Band gap, volume per atom and effective electron mass of crystals that contain strontium

Here we report the band gap, volume per atom and effective electron mass for 10 crystals that contain strontium, all calculated with PBE+D3(BJ) using VASP 6.6.1.

| crystal | structure | band gap (eV) | volume per atom (Å³) | electron mass (mₑ) |
|---|---|---|---|---|
| SrH4O3 | Pmc2_1 | 4.5 | 9.33 | 0.5 |
| SrPbF4 | P4/nmm | 4.2 | 16.63 | 0.6 |
| SrCa2SnF8 | P4mm | 3.8 | 15.45 | 1.3 |
| Sr2SnPbF8 | P4mm | 3.4 | 16.37 | 0.7 |
| SrO | P4/nmm | 3.2 | 16.77 | 0.4 |
| SrI2 | fluorite | 3.1 | 41.73 | 0.5 |
| Sr3Ga2Cl2O5 | I4/mmm | 1.7 | 15.37 | 0.3 |
| SrSbSe3 | R-3 | 1.3 | 31.56 | 0.7 |
| K4SrSe2F2 | P4/mmm | 1.2 | 35.94 | 0.4 |
| SrZrI2O2 | P4mm | 1.1 | 23.14 | 0.7 |

SrCa2SnF8 has the largest effective electron mass in the table, at 1.3 mₑ, and Sr3Ga2Cl2O5 has the smallest, at 0.3 mₑ. Across these crystals, the effective electron mass and the band gap do not relate in any obvious pattern.